For 10 crystals that contain titanium I calculated the band gaps with rSCAN, using GPAW, and collected the results below. The crystal structures were relaxed with PBE beforehand. No calculation is behind the mean atomic mass. It is read off the formula.

```json
[
  {"crystal": "TiCu", "structure": "CsCl type", "mean atomic mass (u)": 55.71, "band gap (eV)": 0.00},
  {"crystal": "TiPdSi2", "structure": "Pmn2_1", "mean atomic mass (u)": 52.61, "band gap (eV)": 0.00},
  {"crystal": "Ti3Ta3Si2B", "structure": "P-62m", "mean atomic mass (u)": 83.71, "band gap (eV)": 0.00},
  {"crystal": "BaTiO3", "structure": "P4mm", "mean atomic mass (u)": 46.64, "band gap (eV)": 2.15},
  {"crystal": "Ti2SiGe", "structure": "Pmmm", "mean atomic mass (u)": 49.11, "band gap (eV)": 0.00},
  {"crystal": "TiGe", "structure": "zinc blende", "mean atomic mass (u)": 60.25, "band gap (eV)": 0.42},
  {"crystal": "TiSiC2", "structure": "R3m", "mean atomic mass (u)": 24.99, "band gap (eV)": 1.54},
  {"crystal": "RbNaTiF6", "structure": "F-43m", "mean atomic mass (u)": 30.03, "band gap (eV)": 5.26},
  {"crystal": "TiTaCuRu", "structure": "P4mm", "mean atomic mass (u)": 98.36, "band gap (eV)": 0.00},
  {"crystal": "BaTiO3", "structure": "R3m", "mean atomic mass (u)": 46.64, "band gap (eV)": 2.95}
]
```

Crystals with a larger band gap mostly have a lower mean atomic mass, though not in every case. This does not hold for TiGe and Ti2SiGe, though: the band gap of TiGe is larger (0.42 eV compared with 0.00 eV), yet its mean atomic mass is higher than that of Ti2SiGe (60.25 u compared with 49.11 u).